Using the unnamed code with r2SCAN, the transverse speed of sound, elastic constant C12 and minimum optical phonon frequency were calculated for 9 crystals that contain nitrogen, and the results are collected below.

```
crystal	structure	transverse speed of sound (km/s)	C12 (GPa)	min. optical phonon at Γ (cm⁻¹)
Ti2N	rutile	4.961	214	79.2
HfNbV2N4	P-6m2	4.527	172	89.4
ZrNb2MoN4	P-6m2	4.518	198	105.5
Zr2HfCN2	P-3m1	4.370	129	108.6
Si2PbN4	I-42d	3.700	145	111.7
ScInN2	P-3m1	3.421	155	117.5
TaW2N3	P-62m	3.531	207	118.2
Zr2HfTiN4	I-4m2	4.439	119	131.4
NbW2CN2	P-6m2	4.346	201	140.4
```

Crystals with a higher transverse speed of sound tend to have a lower minimum optical phonon frequency. The tendency does not hold for Zr2HfTiN4 and Si2PbN4. Although Zr2HfTiN4 has a higher transverse speed of sound (4.439 km/s, against 3.700 km/s for Si2PbN4), its minimum optical phonon frequency of 131.4 cm⁻¹ is higher than the 111.7 cm⁻¹ of Si2PbN4. With transverse speed of sound values of 4.370 km/s and 4.346 km/s, Zr2HfCN2 and NbW2CN2 are close in this respect. Their minimum optical phonon frequency, however, is 108.6 cm⁻¹ and 140.4 cm⁻¹ respectively. In terms of transverse speed of sound, Ti2N (4.961 km/s) and ScInN2 (3.421 km/s) mark the two ends of the range.